Properties of crystals of three elements: minimum direct gaps

The table lists the minimum direct gaps of 11 crystals of three elements, as calculated with revPBE in Quantum ESPRESSO. Before these calculations, the structures were relaxed with PBEsol. The mean atomic mass is derived from the chemical formula rather than from the calculations.

```json
[
  {"crystal": "BaPTe3", "structure": "P2_1/c", "mean atomic mass (u)": 110, "minimum direct gap (eV)": 1.1},
  {"crystal": "K4PdPt", "structure": "R-3m", "mean atomic mass (u)": 76, "minimum direct gap (eV)": 1.0},
  {"crystal": "Zn2SeS", "structure": "R3m", "mean atomic mass (u)": 60, "minimum direct gap (eV)": 1.7},
  {"crystal": "Mg3TeSe2", "structure": "P3m1", "mean atomic mass (u)": 60, "minimum direct gap (eV)": 1.9},
  {"crystal": "Ga3P2N", "structure": "Imm2", "mean atomic mass (u)": 48, "minimum direct gap (eV)": 0.4},
  {"crystal": "HfSiO4", "structure": "Cmmm", "mean atomic mass (u)": 45, "minimum direct gap (eV)": 2.0},
  {"crystal": "ScInO3", "structure": "C2/m", "mean atomic mass (u)": 42, "minimum direct gap (eV)": 3.2},
  {"crystal": "ZrSiC2", "structure": "P3m1", "mean atomic mass (u)": 36, "minimum direct gap (eV)": 0.8},
  {"crystal": "SnSiO4", "structure": "Pnc2", "mean atomic mass (u)": 35, "minimum direct gap (eV)": 2.6},
  {"crystal": "Al5GaN6", "structure": "P3m1", "mean atomic mass (u)": 24, "minimum direct gap (eV)": 3.5},
  {"crystal": "CaSO4", "structure": "Cmcm", "mean atomic mass (u)": 23, "minimum direct gap (eV)": 7.0}
]
```

Of the listed crystals, CaSO4 has the largest minimum direct gap, at 7.0 eV, and Ga3P2N the smallest, at 0.4 eV. Where the minimum direct gap is larger, the mean atomic mass is usually lower.

An exception is seen for Mg3TeSe2 and ZrSiC2: Mg3TeSe2 has the larger minimum direct gap of the two (1.9 eV against 0.8 eV), yet its mean atomic mass is higher (60 u against 36 u). Among the listed crystals, 4 contain oxygen. Their mean minimum direct gap is 3.7 eV, compared with 1.5 eV for the rest.